We calculated maximum gap near the Fermi level and defect formation energy for 15 point defects in crystals that contain germanium with PBEsol. VASP 6.6.1 was used for all runs. The results are listed below.

| crystal | crystal structure | defect | max. gap near the Fermi level (eV) | defect formation energy (eV) |
|---|---|---|---|---|
| Zn2GeO4 | I-42d | Ge vacancy, cell of 27 atoms | 1.345 | 11.213 |
| Ti4Pt4SiGe3 | Amm2 | Ti vacancy (site 1 of 3), cell of 23 atoms | 0.396 | 4.446 |
| Ge3N4 | I-43d | N interstitial, cell of 29 atoms | 0.343 | 4.193 |
| ZnGeP2 | I-42d | Ge vacancy, cell of 31 atoms | 0.769 | 4.094 |
| SiGe2SnO8 | Imm2 | O vacancy (site 3 of 4), cell of 35 atoms | 1.742 | 4.063 |
| Si5GeN8 | Pm | Ge-on-Si antisite (site 2 of 5), cell of 28 atoms | 3.886 | 2.579 |
| GeTe | R3m | Te vacancy, cell of 31 atoms | 0.241 | 2.163 |
| Zr2SiGeO8 | I-4 | O interstitial, cell of 25 atoms | 3.866 | 2.033 |
| SiGe4SnN8 | Pm | H interstitial, cell of 29 atoms | 1.483 | 0.962 |
| Si5Ge6Sn | Cm | Sn-on-Ge antisite (site 5 of 6), cell of 36 atoms | 0.279 | 0.287 |
| SiGeSn2O8 | Immm | Ge-on-Sn antisite, cell of 24 atoms | 1.123 | 0.082 |
| Si7Ge5 | P3m1 | Ge-on-Si antisite (site 1 of 7), cell of 36 atoms | 0.252 | 0.037 |
| SiGe | Cm | Si-on-Ge antisite (site 4 of 6), cell of 36 atoms | 0.458 | 0.025 |
| SiGe2 | Imm2 | Si-on-Ge antisite (next to 4 Ge), cell of 30 atoms | 0.514 | −0.003 |
| MgCoGeO4 | Imma | Mg-on-Co antisite, cell of 28 atoms | 0.655 | −4.528 |

Knowing the maximum gap near the Fermi level of a crystal here says little about its defect formation energy. The energies below are for neutral defects, with atoms exchanged with the pure elements.